Density of states near the Fermi level and Fermi velocity of crystals that contain palladium

12 crystals that contain palladium listed. Their density of states near the Fermi level and Fermi velocity were calculated with LDA, run in Quantum ESPRESSO. Relaxation was done separately, with r2SCAN. Mean atomic mass here is a formula value, not an output of the runs.

```json
[
  {"crystal": "TiPd", "structure": "Pmma", "DOS within 0.2 eV of the Fermi level (states/eV per atom)": 1.196, "mean Fermi velocity (×10⁵ m/s)": 2.911, "mean atomic mass (u)": 77.1},
  {"crystal": "TaPd2", "structure": "Immm", "DOS within 0.2 eV of the Fermi level (states/eV per atom)": 0.591, "mean Fermi velocity (×10⁵ m/s)": 5.107, "mean atomic mass (u)": 131.3},
  {"crystal": "CoNiPdPt", "structure": "P2/m", "DOS within 0.2 eV of the Fermi level (states/eV per atom)": 1.385, "mean Fermi velocity (×10⁵ m/s)": 2.598, "mean atomic mass (u)": 104.8},
  {"crystal": "PdTe", "structure": "rock salt", "DOS within 0.2 eV of the Fermi level (states/eV per atom)": 0.636, "mean Fermi velocity (×10⁵ m/s)": 9.286, "mean atomic mass (u)": 117.0},
  {"crystal": "NbPd2", "structure": "Immm", "DOS within 0.2 eV of the Fermi level (states/eV per atom)": 0.627, "mean Fermi velocity (×10⁵ m/s)": 5.400, "mean atomic mass (u)": 101.9},
  {"crystal": "CoPdSn2", "structure": "P-3m1", "DOS within 0.2 eV of the Fermi level (states/eV per atom)": 0.577, "mean Fermi velocity (×10⁵ m/s)": 6.171, "mean atomic mass (u)": 100.7},
  {"crystal": "FeNiPdPt", "structure": "P2/m", "DOS within 0.2 eV of the Fermi level (states/eV per atom)": 1.022, "mean Fermi velocity (×10⁵ m/s)": 2.972, "mean atomic mass (u)": 104.0},
  {"crystal": "Au3Pd", "structure": "Pmm2", "DOS within 0.2 eV of the Fermi level (states/eV per atom)": 0.350, "mean Fermi velocity (×10⁵ m/s)": 8.530, "mean atomic mass (u)": 174.3},
  {"crystal": "TiPd2", "structure": "Immm", "DOS within 0.2 eV of the Fermi level (states/eV per atom)": 0.555, "mean Fermi velocity (×10⁵ m/s)": 3.786, "mean atomic mass (u)": 86.9},
  {"crystal": "FePdTe2", "structure": "P-3m1", "DOS within 0.2 eV of the Fermi level (states/eV per atom)": 1.348, "mean Fermi velocity (×10⁵ m/s)": 2.604, "mean atomic mass (u)": 104.4},
  {"crystal": "In2Pd", "structure": "I4/mmm", "DOS within 0.2 eV of the Fermi level (states/eV per atom)": 0.246, "mean Fermi velocity (×10⁵ m/s)": 11.207, "mean atomic mass (u)": 112.0},
  {"crystal": "Pd2Mo", "structure": "Immm", "DOS within 0.2 eV of the Fermi level (states/eV per atom)": 0.704, "mean Fermi velocity (×10⁵ m/s)": 4.544, "mean atomic mass (u)": 102.9}
]
```

As Fermi velocity goes up, density of states near the Fermi level mostly goes down. A few rows do not fit. Compare PdTe and TiPd2. PdTe has the higher Fermi velocity, 9.286 ×10⁵ m/s against 3.786 ×10⁵ m/s. But its density of states near the Fermi level is higher, 0.636 states/eV per atom against 0.555 states/eV per atom. CoNiPdPt has the highest density of states near the Fermi level in the table, 1.385 states/eV per atom. In2Pd has the lowest, 0.246 states/eV per atom.